## Computed density of states near the Fermi level and formation energy for crystals that contain tantalum

The table below lists the calculated density of states near the Fermi level and formation energy of 13 crystals that contain tantalum. All values were obtained with PBE in VASP.

| crystal | DOS within 0.2 eV of the Fermi level (states/eV per atom) | formation energy (eV/atom) |
|---|---|---|
| TaWSi2Ge2 (P4mm) | 0.25 | -0.19 |
| TiTaRu2Si4 (P2/m) | 0.52 | -0.51 |
| K2TaNbS6 (P4/mmm) | 0.34 | -0.97 |
| TaGaSe4 (Cmmm) | 0.19 | -0.45 |
| TaNbPt6 (P4/mmm) | 1.30 | -0.53 |
| Ta2Ga3 (P4/m) | 0.49 | -0.13 |
| TaNb2V2N5 (R3m) | 0.65 | -0.95 |
| CaTaPd4P4 (C2/m) | 0.26 | -0.54 |
| TiTa2Nb2N5 (R3m) | 0.46 | -1.10 |
| TiTaW2 (Cmm2) | 1.18 | 0.01 |
| HfTa2Mo2C5 (C2/m) | 0.30 | -0.45 |
| ScTaFe3Pt3 (P-4m2) | 0.61 | -0.54 |
| TiTaAlC (P-3m1) | 0.28 | -0.66 |

Of all the entries, TaNbPt6 reaches the highest density of states near the Fermi level, 1.30 states/eV per atom, whereas TaGaSe4 shows the lowest, 0.19 states/eV per atom. No clear connection between the density of states near the Fermi level and the formation energy emerges from these values. Calculations of this kind do not show whether all of these crystals can be made, and some of them exist only on paper.